For 8 crystals of three elements, the minimum optical phonon frequency and lattice thermal conductivity at 300 K were calculated with r2SCAN using the unnamed code, and the results are collected in the table.

```json
[
  {"crystal": "Ti3N2O3", "structure": "Cmcm", "min. optical phonon at Γ (cm⁻¹)": 128, "lattice thermal conductivity at 300 K (W/(m K))": 10.0},
  {"crystal": "GaAlN2", "structure": "Pmc2_1", "min. optical phonon at Γ (cm⁻¹)": 148, "lattice thermal conductivity at 300 K (W/(m K))": 137.8},
  {"crystal": "Ga5Sb2As3", "structure": "Imm2", "min. optical phonon at Γ (cm⁻¹)": 54, "lattice thermal conductivity at 300 K (W/(m K))": 19.5},
  {"crystal": "GaIn2As3", "structure": "I-4m2", "min. optical phonon at Γ (cm⁻¹)": 53, "lattice thermal conductivity at 300 K (W/(m K))": 17.1},
  {"crystal": "Cd2SeS", "structure": "I-42d", "min. optical phonon at Γ (cm⁻¹)": 46, "lattice thermal conductivity at 300 K (W/(m K))": 8.6},
  {"crystal": "MgZn3S4", "structure": "P3m1", "min. optical phonon at Γ (cm⁻¹)": 54, "lattice thermal conductivity at 300 K (W/(m K))": 18.2},
  {"crystal": "GaAlP2", "structure": "Pmn2_1", "min. optical phonon at Γ (cm⁻¹)": 89, "lattice thermal conductivity at 300 K (W/(m K))": 47.2},
  {"crystal": "Si3SnO8", "structure": "Cmmm", "min. optical phonon at Γ (cm⁻¹)": 191, "lattice thermal conductivity at 300 K (W/(m K))": 23.7}
]
```

The minimum optical phonon frequency ranged from 46 cm⁻¹ for Cd2SeS to 191 cm⁻¹ for Si3SnO8, so these two crystals had the lowest and the highest minimum optical phonon frequency in the set. On the whole, the minimum optical phonon frequency was higher where the lattice thermal conductivity at 300 K was higher, although the tendency was not strict. Against this tendency, Ga5Sb2As3 had a higher lattice thermal conductivity at 300 K than Ti3N2O3 (19.5 W/(m K) against 10.0 W/(m K)) but a minimum optical phonon frequency that was lower (54 cm⁻¹ against 128 cm⁻¹).